# Calculated volume per atom and lattice parameter c for crystals of space group I-42d that contain tellurium

Using MACE and MACE-MPA-0+D3(BJ), the volume per atom and lattice parameter c were calculated for 7 crystals of space group I-42d that contain tellurium. The results are tabulated below.

| crystal | volume per atom (Å³) | c (Å) |
|---|---|---|
| AgInTe2 | 33.5 | 12.67 |
| LiInTe2 | 31.6 | 12.58 |
| GaAgTe2 | 30.2 | 11.97 |
| AlAgTe2 | 30.2 | 11.93 |
| LiAlTe2 | 28.9 | 11.66 |
| LiGaTe2 | 28.7 | 11.79 |
| AlCuTe2 | 27.1 | 11.96 |

The largest volume per atom in the table belongs to AgInTe2 (33.5 Å³), and the smallest to AlCuTe2 (27.1 Å³). The lattice parameters c and volumes per atom broadly follow each other: where the lattice parameter c is larger, the volume per atom is mostly larger too. The trend does not hold for AlCuTe2 and LiAlTe2. Although the lattice parameter c of AlCuTe2 is larger (11.96 Å compared with 11.66 Å), its volume per atom of 27.1 Å³ is smaller than the 28.9 Å³ of LiAlTe2.